Table of formation energy, band gap and mean nearest-neighbour distance for crystals of space group C2

This table gives the formation energy, band gap and mean nearest-neighbour distance of 9 crystals of space group C2, as obtained from PW91 calculations carried out in SIESTA.

| crystal | formation energy (eV/atom) | band gap (eV) | mean nearest-neighbour distance (Å) |
|---|---|---|---|
| Si3SnO8 | -2.356 | 3.1 | 1.6753 |
| ZrSi2GeO8 | -2.489 | 4.2 | 1.6861 |
| Y2TaNbO8 | -3.432 | 3.5 | 1.9707 |
| ScInSi2O7 | -2.838 | 3.4 | 1.7338 |
| Si2GeCO8 | -1.871 | 4.1 | 1.5585 |
| Ge3SnO8 | -1.468 | 2.4 | 1.8143 |
| ZnCu2SnSe2S2 | -0.428 | 0.0 | 2.3753 |
| MgZnO2 | -2.120 | 1.9 | 1.9954 |
| ZnIn4CdSe8 | -0.603 | 0.8 | 2.5900 |

Looking down the table, one sees that the band gap mostly runs opposite to the mean nearest-neighbour distance: crystals with a larger mean nearest-neighbour distance usually have a smaller band gap. The trend does not hold for Y2TaNbO8 and Si3SnO8. Although Y2TaNbO8 has the larger mean nearest-neighbour distance of the two (1.9707 Å against 1.6753 Å), its band gap is larger than that of Si3SnO8 (3.5 eV against 3.1 eV). These calculations say nothing about whether each crystal can be made. Some of them exist only on paper so far.